## Elastic constant C12 and transverse speed of sound for crystals of space group P-3m1 that contain molybdenum

UPET 0.3.1 calculations with PET-OMat-S give the elastic constant C12 and transverse speed of sound listed here for 12 crystals of space group P-3m1 that contain molybdenum.

| crystal | C12 (GPa) | transverse speed of sound (km/s) |
|---|---|---|
| FeMo2 | 160 | 2.582 |
| CrMoN2 | 101 | 4.812 |
| CrWMo2N4 | 200 | 4.337 |
| Ta2Mo | 179 | 2.030 |
| NbMoN2 | 202 | 4.751 |
| RuMoN2 | 253 | 3.491 |
| WMoN2 | 226 | 4.185 |
| Ti3Al2Mo | 115 | 3.161 |
| V3MoC2 | 116 | 3.811 |
| TaMo3N4 | 240 | 4.398 |
| MnMoP2 | 83 | 4.023 |
| NiMoP2 | 134 | 3.907 |

Elastic constant C12 ranges from 83 GPa for MnMoP2 to 253 GPa for RuMoN2. No clear trend links the elastic constant C12 to the transverse speed of sound in these crystals. Averaged over the 6 crystals that contain nitrogen, the elastic constant C12 is 204 GPa. The remaining crystals average 131 GPa.